The mean nearest-neighbour distance, effective electron mass and minimum direct gap of 12 crystals of three elements were calculated with PBEsol in VASP 6.6.1 and are tabulated below.

```
crystal,structure,mean nearest-neighbour distance (Å),electron mass (mₑ),minimum direct gap (eV)
BaSeO,Cc,2.14,0.509,1.498
K2SnSe3,P-1,2.79,0.330,1.606
InPO4,P3_121,1.63,0.488,3.221
Ba2PCl,R-3m,3.19,0.457,1.038
Cu4I3Cl,P-43m,2.43,0.162,0.897
LaLuS3,Pnma,2.66,0.984,2.089
HfSnO3,I4/m,1.99,0.410,1.474
HfSn3O8,P2,2.04,0.273,2.309
SrGe2O5,P-1,1.87,0.330,2.495
AlGeP,P3m1,2.38,0.341,1.011
TiSiC2,Cm,1.93,0.370,0.840
Ca3ZnO4,Pm-3m,2.33,0.197,1.164
```

Of the crystals listed, LaLuS3 has the largest effective electron mass (0.984 mₑ) and Cu4I3Cl the smallest effective electron mass (0.162 mₑ). The table shows no clear relation between effective electron mass and minimum direct gap.